Computed values of the minimum direct gaps are given for 8 crystals of two elements. We used evGW0@PBEsol within VASP. We used structures relaxed previously with r2SCAN. The mean atomic mass is not a computed result. It follows directly from the chemical formula.

| crystal | minimum direct gap (eV) | mean atomic mass (u) |
|---|---|---|
| GaSe (Pnnm) | 2.5 | 74 |
| ZnSe (zinc blende) | 2.5 | 72 |
| BP (wurtzite) | 3.7 | 21 |
| SiGe (P-6m2) | 1.2 | 50 |
| SiGe (zinc blende) | 2.6 | 50 |
| InSe (Pnnm) | 2.1 | 97 |
| ZnTe (wurtzite) | 2.3 | 96 |
| MgO (rock salt) | 7.7 | 20 |

MgO has the largest minimum direct gap in the table, at 7.7 eV. SiGe (P-6m2) has the smallest, at 1.2 eV. A larger minimum direct gap usually goes with a lower mean atomic mass in this set. GaSe and SiGe (P-6m2) form an exception. GaSe leads in minimum direct gap, with 2.5 eV against 1.2 eV. Its mean atomic mass is higher nonetheless, with 74 u against 50 u.